## Computed ionisation energy and band gap of selected films that contain aluminium

The table lists the ionisation energy and band gap of 7 films that contain aluminium, calculated with r2SCAN in VASP 6.6.1. Structures relaxed previously with PBEsol were used for these calculations.

| crystal | crystal structure | film | ionisation energy (eV) | band gap (eV) |
|---|---|---|---|---|
| Al2O3(0001) | R-3c | 10.8 Å | 6.945 | 5.62 |
| Al2AsP(010) | Pmc2_1 | 20.4 Å | 5.629 | 1.70 |
| AlWN2(11-20) | P3m1 | 5.9 Å | 3.878 | 0.45 |
| Al2GaSb3(010) | Imm2 | 13.0 Å | 4.922 | 0.81 |
| Al5SbAs4(11-20) | R3m | 8.2 Å | 5.412 | 1.18 |
| AlAs(110) | – | 8 Å, As at the surface | 5.670 | 1.43 |
| Al3AsP2(11-20) | P3m1 | 9.8 Å | 5.833 | 1.19 |

At the ends of the range of the band gap stand Al2O3(0001) (5.62 eV) and AlWN2(11-20) (0.45 eV). On the whole, the band gap is larger where the ionisation energy is higher, although the tendency is not strict. The tendency does not hold for Al3AsP2(11-20) compared with Al2AsP(010). With ionisation energy values of 5.833 eV and 5.629 eV, their band gaps are 1.19 eV and 1.70 eV, so the band gap of Al3AsP2(11-20) is smaller.